This table collects calculated band gaps for 11 crystals that contain sulfur. The calculations used revPBE and were carried out in GPAW. All structures had previously been relaxed with PBE. The column for mean atomic mass is derived from the formula of each crystal and involves no calculation.

<table>
<tr><th>crystal</th><th>structure</th><th>mean atomic mass (u)</th><th>band gap (eV)</th></tr>
<tr><td>Zn3CdTe3S</td><td>Pmm2</td><td>90.4</td><td>0.618</td></tr>
<tr><td>Ge2SeS</td><td>R-3m</td><td>64.1</td><td>0.000</td></tr>
<tr><td>GePbSeS</td><td>Pmm2</td><td>97.7</td><td>0.000</td></tr>
<tr><td>ZnS</td><td>zinc blende</td><td>48.7</td><td>2.125</td></tr>
<tr><td>Na3PS4</td><td>P-42_1c</td><td>28.5</td><td>2.357</td></tr>
<tr><td>Ru2SnSeS2</td><td>Pc</td><td>77.3</td><td>0.000</td></tr>
<tr><td>LaBiS3</td><td>P3m1</td><td>88.8</td><td>1.666</td></tr>
<tr><td>HgS</td><td>P6_3mc</td><td>116.3</td><td>0.000</td></tr>
<tr><td>ZnS</td><td>wurtzite</td><td>48.7</td><td>2.194</td></tr>
<tr><td>Ge2TeS</td><td>Cm</td><td>76.2</td><td>0.724</td></tr>
<tr><td>HgPbS2</td><td>I4/mcm</td><td>118.0</td><td>0.291</td></tr>
</table>

There is an inverse tendency: where the mean atomic mass is higher, the band gap is usually smaller. Zn3CdTe3S is an exception to this: its mean atomic mass is higher than that of Ge2SeS (90.4 u against 64.1 u), yet its band gap is larger (0.618 eV against 0.000 eV). A further case concerns HgPbS2 and Ru2SnSeS2. Here HgPbS2 has the higher mean atomic mass, 118.0 u against 77.3 u for Ru2SnSeS2, and its band gap (0.291 eV) is still larger than that of Ru2SnSeS2 (0.000 eV). With mean atomic mass values of 90.4 u and 88.8 u, Zn3CdTe3S and LaBiS3 are close in mean atomic mass. Their band gap values, 0.618 eV and 1.666 eV, are not.